## Band gap and volume per atom in crystals with the spinel structure that contain selenium, calculated values

The table lists the band gap and volume per atom of 7 crystals with the spinel structure that contain selenium, calculated with PBE in CP2K. With PBE, calculated band gaps tend to fall short of measured ones.

```
crystal,band gap (eV),volume per atom (Å³)
Cr2CdSe4,0.528,23.152
Y2ZnSe4,0.197,27.481
CaY2Se4,2.173,31.107
Lu2CdSe4,0.631,28.461
Cr2CuSe4,0.000,20.444
ZnCr2Se4,0.272,21.434
Y2MgSe4,1.237,28.750
```

- At 31.107 Å³, the volume per atom of CaY2Se4 is the largest in the table. That of Cr2CuSe4, at 20.444 Å³, is the smallest.
- The band gap and the volume per atom mostly rise together across the table.
- Cr2CdSe4 has a larger band gap than Y2ZnSe4 (0.528 eV against 0.197 eV). Its volume per atom, at 23.152 Å³, is nevertheless smaller than the 27.481 Å³ of Y2ZnSe4.
- A mean volume per atom of 21.677 Å³ holds for the 3 crystals that contain chromium, and one of 28.950 Å³ for the others.